**Calculated formation energy, elastic constant C44, elastic constant C11 and elastic constant C12 of crystals that contain germanium**

For 6 crystals that contain germanium, we calculated the formation energy, elastic constant C44, elastic constant C11 and elastic constant C12 with PBE, using VASP 6.6.1. The results are collected in the table below.

```
crystal	structure	formation energy (eV/atom)	C44 (GPa)	C11 (GPa)	C12 (GPa)
Zn2GeSnO6	R3	-1.494	74	321	142
TiGe2SnO6	P4/mmm	-1.497	63	266	134
HfAl2GeO6	P4/mmm	-2.378	112	367	129
BeGeAs2	I-42d	-0.175	63	120	45
Si2Ge3Sn	I-4m2	0.074	53	128	17
GeS	rock salt	-0.202	35	170	12
```

As a rule, though not without exceptions, the crystals with the higher formation energies show the lower elastic constants C11. Zn2GeSnO6 runs against this trend. Its formation energy is higher than that of TiGe2SnO6 (-1.494 eV/atom against -1.497 eV/atom), yet its elastic constant C11 is higher (321 GPa against 266 GPa). Taking only the 3 crystals that contain oxygen, the mean formation energy comes to -1.790 eV/atom. Over all other entries it is -0.101 eV/atom. Among these crystals, Si2Ge3Sn has the highest formation energy, 0.074 eV/atom, and HfAl2GeO6 the lowest, -2.378 eV/atom. Calculations of this kind do not show whether all of these crystals can be made, and some of them exist only on paper.